# Bulk modulus, elastic constant C11 and formation energy for crystals that contain tellurium

The table holds calculated bulk modulus, elastic constant C11 and formation energy. It covers 8 crystals that contain tellurium. The method is PBEsol, and the program is VASP 6.6.1. The column of mean atomic mass comes from the chemical formula alone.

```
crystal     structure  bulk modulus (GPa)  C11 (GPa)  mean atomic mass (u)  formation energy (eV/atom)
HgTe        rock salt                59.5        102                   164                       -0.06
Hg2TeS          I-42d                49.9         61                   140                       -0.15
Mg2AlAuTe4      I-42m                45.1         57                    98                       -0.52
Li2Zn3Te4       P-43m                37.5         55                    80                       -0.58
HgTe           P3_221                31.6         48                   164                       -0.11
BaTe2S        P-42_1m                29.5         38                   106                       -0.86
Na3SbTe4        I-43m                19.1         25                    88                       -0.48
Cs2HgTe       Heusler                13.8         18                   149                       -0.75
```

The elastic constant C11 ranges from 18 GPa for Cs2HgTe to 102 GPa for HgTe (rock salt). The order by bulk modulus and the order by elastic constant C11 are identical. There is no exception.